## Calculated mean nearest-neighbour distance and band gap of crystals that contain nitrogen

For 15 crystals that contain nitrogen, the mean nearest-neighbour distance and band gap were calculated with LDA in CP2K 2026.2 and are given below. No calculation is involved in the mean atomic mass. It is fixed by the formula.

<table>
<tr><th>crystal</th><th>mean atomic mass (u)</th><th>mean nearest-neighbour distance (Å)</th><th>band gap (eV)</th></tr>
<tr><td>Ca2NCl (R-3m)</td><td>32</td><td>2.523</td><td>2.26</td></tr>
<tr><td>ScAl2N3 (P-3m1)</td><td>23</td><td>1.970</td><td>1.98</td></tr>
<tr><td>SiSn2N4 (P2_1/m)</td><td>46</td><td>1.840</td><td>1.57</td></tr>
<tr><td>SiGe2Sn3N8 (C2)</td><td>46</td><td>1.826</td><td>1.31</td></tr>
<tr><td>Mg2SiSnN4 (Ama2)</td><td>31</td><td>1.853</td><td>1.07</td></tr>
<tr><td>Ga2B2AsN3 (P-6m2)</td><td>35</td><td>1.794</td><td>0.64</td></tr>
<tr><td>Y2Sc3InN6 (C2/m)</td><td>43</td><td>2.237</td><td>0.56</td></tr>
<tr><td>YScGaN3 (I4mm)</td><td>41</td><td>2.114</td><td>0.52</td></tr>
<tr><td>B4As3N (P-43m)</td><td>35</td><td>1.818</td><td>0.41</td></tr>
<tr><td>Al3In2P4N (R3m)</td><td>45</td><td>2.264</td><td>0.00</td></tr>
<tr><td>AlBAsN (Pmm2)</td><td>32</td><td>1.801</td><td>0.00</td></tr>
<tr><td>ZrTiN (Pmn2_1)</td><td>51</td><td>2.113</td><td>0.00</td></tr>
<tr><td>B2SbN (P-6m2)</td><td>39</td><td>1.901</td><td>0.00</td></tr>
<tr><td>Al5InP3N3 (Cm)</td><td>32</td><td>2.060</td><td>0.00</td></tr>
<tr><td>InBN2 (Cm)</td><td>38</td><td>1.661</td><td>0.00</td></tr>
</table>

The largest mean nearest-neighbour distance belongs to Ca2NCl and the smallest mean nearest-neighbour distance to InBN2. There is no clear relation between mean atomic mass and mean nearest-neighbour distance in this table.